What follows is a table of maximum atomic spin moment and formation energy for 9 crystals that contain copper, computed with PBEsol in VASP 6.6.1. Mean atomic mass in the table comes from the formula, not from the calculations.

```
crystal       structure  max. spin moment of an atom (μB)  formation energy (eV/atom)  mean atomic mass (u)
Cu2F3              R-3c                             0.415                       -1.26                  36.8
Hf2ZnCuO6            R3                             0.620                       -2.45                  58.2
CoNiCu             I4mm                             1.629                        0.06                  60.4
Ni5Cu3             R-3m                             0.387                        0.02                  60.5
CoNiCuRu          F-43m                             1.863                        0.31                  70.6
MnCu2Sn            Ama2                             2.618                        0.09                  75.2
DyTl2CuCl6        Fm-3m                             4.660                       -1.36                  84.8
MnGaCu2Te4          I-4                             3.814                       -0.12                  95.3
Fe2Co3Cu2Pt7       P4mm                             2.864                       -0.14                 127.2
```

There is a tendency for mean atomic mass and maximum atomic spin moment to rise together: where the mean atomic mass is higher, the maximum atomic spin moment is usually larger too. Against the tendency, Ni5Cu3 and Hf2ZnCuO6 stand the other way round in maximum atomic spin moment: Ni5Cu3 has the higher mean atomic mass (60.5 u vs. 58.2 u), but a maximum atomic spin moment of 0.387 μB, which is smaller than 0.620 μB. For Ni5Cu3 the maximum atomic spin moment is 0.387 μB, the smallest in the set, whereas DyTl2CuCl6 reaches 4.660 μB, the largest.